Table of volume per atom and density: crystals of space group R32 that contain oxygen

Listed below are 12 crystals of space group R32 that contain oxygen together with their volume per atom and density. The values come from SevenNet-l3i5 calculations performed in SevenNet 0.13.0.

```
crystal,volume per atom (Å³),density (g/cm³)
Na2NbNO6,15.1,2.74
Ca2SiCO6,13.5,2.65
RbLiTa2O6,12.8,7.13
CaSc2NbO6,12.7,4.15
KLiTa2O6,12.4,6.75
HfTi2PbO6,12.0,7.96
NaLiTa2O6,11.6,6.97
HgSiO3,11.0,8.37
TiAl2PbO6,10.5,6.41
SrTiAl2O6,10.3,4.60
LuYAl2O6,10.2,6.72
YTiAl2O6,9.9,4.79
```

Comparing the volume per atom with the density across the table reveals no consistent pattern. For any crystal, the density follows from two quantities: the mean atomic mass, in u, and the volume per atom, in Å³. Their ratio, multiplied by 1.6605, is the density in g/cm³.